# Calculated density and density of states near the Fermi level for crystals that contain arsenic

Listed are 11 crystals that contain arsenic with their density and density of states near the Fermi level, all calculated with r2SCAN as implemented in the unnamed code.

| crystal | density (g/cm³) | DOS within 0.2 eV of the Fermi level (states/eV per atom) |
|---|---|---|
| AlBiAsP (R3m) | 5.196 | 0.26 |
| Ga2SbAs (R3m) | 5.410 | 0.01 |
| GaInSbAs (R3m) | 5.471 | 0.07 |
| Ca2In3As3 (P4mm) | 5.545 | 0.29 |
| Al2In2Sb3As (Imm2) | 6.003 | 0.44 |
| In2AsN (R3m) | 6.151 | 0.16 |
| GaAs (NiAs type) | 6.285 | 0.38 |
| BaPdAs (P-6m2) | 6.728 | 0.57 |
| Nb4As3P (Cm) | 7.583 | 0.14 |
| Ru2AsS (Pmm2) | 8.421 | 0.49 |
| TlAs (CsCl type) | 9.520 | 0.63 |

The densities span 5.196 g/cm³ (AlBiAsP) to 9.520 g/cm³ (TlAs). The density of states near the Fermi level tends to follow the density: a higher density usually comes with a higher density of states near the Fermi level. Compare Nb4As3P with Al2In2Sb3As: the density is 7.583 g/cm³ against 6.003 g/cm³, while the density of states near the Fermi level is 0.14 states/eV per atom against 0.44 states/eV per atom, so the density of states near the Fermi level of Nb4As3P is lower despite its higher density. Another counterexample comes from GaInSbAs, whose density (5.471 g/cm³) is higher than that of AlBiAsP (5.196 g/cm³). Its density of states near the Fermi level, however, is lower, at 0.07 states/eV per atom versus 0.26 states/eV per atom for AlBiAsP.